The following table gathers the band gap, mean nearest-neighbour distance, density and maximum zone-centre phonon frequency without LO shift of 6 crystals of three elements. All values come from calculations with PBEsol, carried out in Quantum ESPRESSO. As a rule, band gaps from PBEsol come out smaller than measured values.

```
crystal	structure	band gap (eV)	mean nearest-neighbour distance (Å)	density (g/cm³)	max. phonon at Γ, no LO shift (cm⁻¹)
SrMgF4	P4/nmm	5.921	2.30	4.030	454.83
Al5GaAs6	Pmm2	1.315	2.46	3.958	378.44
YRh2Si2	I4/mmm	0.000	2.52	7.297	457.74
K2PtBr6	P4/mnc	1.342	2.68	4.723	236.85
TlBiBr4	Cmmm	1.093	2.90	5.222	156.75
Mg2CdAg	Heusler	0.000	2.90	5.919	225.90
```

In most cases, a crystal with a higher density has a smaller band gap, though this should be read as a tendency rather than a strict rule. The tendency does not hold for SrMgF4 and Al5GaAs6. With a higher density (4.030 g/cm³ against 3.958 g/cm³), SrMgF4 still has a larger band gap (5.921 eV against 1.315 eV). The crystals SrMgF4 and Al5GaAs6 have nearly the same density, 4.030 g/cm³ and 3.958 g/cm³, yet their band gap differs clearly, at 5.921 eV for SrMgF4 and 1.315 eV for Al5GaAs6.